For 8 crystals of space group Fmm2, the table gives the net spin moments per atom obtained from PBEsol calculations in SIESTA. Before these calculations, all structures were relaxed with PBE. Mean atomic masses in the table follow directly from the formulas and are not results of the calculations.

```
crystal,mean atomic mass (u),net moment per atom (μB)
CoNi2Cu3Rh2,71.60,0.477
Co3Ni2CuRh2,70.44,1.041
CoPd3B2,66.64,0.192
CoNi3B2,42.77,0.149
FeNi3B2,42.26,0.365
Fe2CoNiB2,41.82,0.824
Fe3CoB2,41.35,1.090
Mn3CoB2,40.89,0.461
```

Between the mean atomic mass and the net spin moment per atom, no clear relation can be seen in these results. Fe3CoB2 and Mn3CoB2 have nearly the same mean atomic mass (41.35 u and 40.89 u) but clearly different net spin moments per atom: 1.090 μB and 0.461 μB. Whether every one of these crystals can actually be made is not something these calculations can show. Some of them exist only on paper.